## The density of states near the Fermi level and work function of films that contain nickel

Here we compare 12 films that contain nickel. For each, the table gives the density of states near the Fermi level and work function. These were calculated with LDA, using VASP 6.6.1. Structure relaxation was done separately, with PBE.

<table>
<tr><th>crystal</th><th>crystal structure</th><th>film</th><th>DOS within 0.2 eV of the Fermi level (states/eV per atom)</th><th>work function (eV)</th></tr>
<tr><td>Fe2Ni(10-10)</td><td>–</td><td>10 Å, Fe at the surface</td><td>1.25</td><td>4.6</td></tr>
<tr><td>Al4Ni3(001)</td><td>C2/m</td><td>13.7 Å</td><td>0.51</td><td>4.6</td></tr>
<tr><td>Fe2NiRu(110)</td><td>P4/mmm</td><td>8.4 Å</td><td>1.74</td><td>5.1</td></tr>
<tr><td>NiB(001)</td><td>Cmcm</td><td>8.9 Å</td><td>0.32</td><td>5.5</td></tr>
<tr><td>LaNi2SiSn(100)</td><td>I4mm</td><td>8.5 Å</td><td>0.66</td><td>4.1</td></tr>
<tr><td>Ni2Cu3Au(001)</td><td>–</td><td>13 Å, Ni at the surface</td><td>1.03</td><td>5.4</td></tr>
<tr><td>NiCu5(100)</td><td>C2/m</td><td>11.4 Å</td><td>0.44</td><td>4.8</td></tr>
<tr><td>TaNi3(100)</td><td>Pmmn</td><td>8.5 Å</td><td>0.71</td><td>5.1</td></tr>
<tr><td>Ni2PdPt(100)</td><td>–</td><td>9 Å, Pd at the surface</td><td>1.78</td><td>5.5</td></tr>
<tr><td>MnFe2CoNi2(001)</td><td>P2/m</td><td>6.1 Å</td><td>0.98</td><td>5.1</td></tr>
<tr><td>CoNiTe4(10-10)</td><td>P-3m1</td><td>13.3 Å</td><td>0.61</td><td>5.1</td></tr>
<tr><td>Ni2B(100)</td><td>I4/mcm</td><td>9.9 Å</td><td>0.71</td><td>4.7</td></tr>
</table>

Ni2PdPt(100) has the highest density of states near the Fermi level here, 1.78 states/eV per atom. NiB(001) has the lowest, 0.32 states/eV per atom. The density of states near the Fermi level and the work function show no clear relation in this table. The mean density of states near the Fermi level is 1.32 states/eV per atom for the 3 crystals that contain iron. It is 0.75 states/eV per atom for the others.